## Table of calculated mean nearest-neighbour distance and net spin moment per atom: sheets that contain selenium

The table lists the mean nearest-neighbour distance and net spin moment per atom of 7 sheets that contain selenium, calculated with rev-vdW-DF2 in VASP.

| crystal | form | mean nearest-neighbour distance (Å) | net moment per atom (μB) |
|---|---|---|---|
| MnNiSe2 | 2 layers | 2.36 | 0.803 |
| NbCrSe2S2 | single layer | 2.43 | 0.406 |
| Fe2TeSe | 4 layers | 2.43 | 0.880 |
| NbCrSe4 | single layer | 2.52 | 0.410 |
| TiMnSe3 | 3 layers | 2.54 | 0.937 |
| CrTeSe | single layer | 2.54 | 0.790 |
| MnBi2Te2Se2 | 2 layers | 2.88 | 0.714 |

The mean nearest-neighbour distance ranges from 2.36 Å for MnNiSe2 to 2.88 Å for MnBi2Te2Se2. We find no clear link between the net spin moment per atom and the mean nearest-neighbour distance in this set.